## Effective electron mass and band gap for a set of crystals that contain potassium

The table below lists the effective electron mass and band gap of 7 crystals that contain potassium, as calculated with r2SCAN+D3(BJ) in GPAW. All structures entered the calculations in the form obtained from an earlier relaxation with r2SCAN. The mean atomic mass is given for reference. It is determined by the formula rather than by the calculations.

```
crystal,structure,electron mass (mₑ),band gap (eV),mean atomic mass (u)
Rb2KBi,F-43m,0.1,0.714,104.75
K3Bi,Fm-3m,0.1,0.750,81.57
K4ZnAsP,R3m,0.3,1.225,46.81
K3Sb,Fm-3m,0.2,1.332,59.76
K3P,Fm-3m,0.2,1.450,37.07
KAgGeS3,P2_1,0.5,2.349,52.63
K6ZnS4,P6_3mc,0.4,2.393,38.93
```

A larger band gap is generally accompanied by a larger effective electron mass in this table. One exception is K3P. Its band gap of 1.450 eV exceeds the 1.225 eV of K4ZnAsP, while its effective electron mass, at 0.2 mₑ, is smaller than that of K4ZnAsP, at 0.3 mₑ.